Crystals of three elements: minimum direct gaps

Calculations with PBEsol0 in PySCF gave the minimum direct gaps of 8 crystals of three elements, which are listed in the table. Before these calculations, all structures were relaxed with PBEsol. The column of mean atomic mass was derived from the chemical formula alone and was not calculated.

| crystal | minimum direct gap (eV) | mean atomic mass (u) |
|---|---|---|
| Pb2TeSe (R-3m) | 1.19 | 155 |
| CdPb2Se3 (P-3m1) | 1.35 | 127 |
| HgCdSe2 (P-4m2) | 0.90 | 118 |
| InCuTe2 (I-42d) | 1.13 | 108 |
| GaIn2N3 (P-3m1) | 2.17 | 57 |
| LiZnAs (half-Heusler) | 1.99 | 49 |
| HfSiO4 (F-43m) | 7.11 | 45 |
| LiZnN (half-Heusler) | 2.34 | 29 |

The minimum direct gap ranged from 0.90 eV for HgCdSe2 to 7.11 eV for HfSiO4. Where the minimum direct gap was larger, the mean atomic mass was mostly lower. Not every pair followed it. Pb2TeSe had a larger minimum direct gap than HgCdSe2 (1.19 eV against 0.90 eV), but a mean atomic mass of 155 u, which was higher than the 118 u of HgCdSe2.